### Calculated distance to the site's neighbours and density of states near the Fermi level of point defects in crystals that contain cobalt

The table lists the distance to the site's neighbours and density of states near the Fermi level of 9 point defects in crystals that contain cobalt, calculated with r2SCAN in the unnamed plane-wave code.

\begin{tabular}{lrrrr}
\hline
crystal & crystal structure & defect & mean distance to neighbours (Å) & DOS within 0.4 eV of the Fermi level (states/eV per atom) \\
\hline
CoPtO2 & R-3m & Sb-doped, cell of 28 atoms & 1.9991 & 0.436 \\
Co2NiS4 & spinel & 12.5\% As & 2.3541 & 0.486 \\
Sc4Co7Ge6 & Im-3m & 8.33\% Si & 2.3647 & 0.545 \\
CoNi4Si10 & Immm & 25\% Cu & 2.3794 & 0.249 \\
Co3NiSi8 & Pmmm & Ga-doped, cell of 24 atoms & 2.3842 & 0.278 \\
CoSi2 & fluorite & 25\% Cd & 2.5180 & 0.567 \\
CoPt & P4/mmm & Ru-doped, cell of 32 atoms & 2.6875 & 0.835 \\
Ti2TaCo3 & Cm & 25\% Nb & 2.7215 & 0.892 \\
Zr6In2Co & P-62m & 25\% Mg & 3.1318 & 1.073 \\
\hline
\end{tabular}

The density of states near the Fermi level ranges from 0.249 states/eV per atom for CoNi4Si10 with 25% Cu to 1.073 states/eV per atom for Zr6In2Co with 25% Mg. A higher density of states near the Fermi level mostly goes with a larger distance to the site's neighbours in these crystals.

An exception is Sb-doped CoPtO2: its density of states near the Fermi level is higher than that of CoNi4Si10 with 25% Cu (0.436 states/eV per atom against 0.249 states/eV per atom), yet its distance to the site's neighbours is smaller (1.9991 Å against 2.3794 Å). For the 3 members that contain nickel, the mean density of states near the Fermi level is 0.338 states/eV per atom. For all other members it is 0.725 states/eV per atom.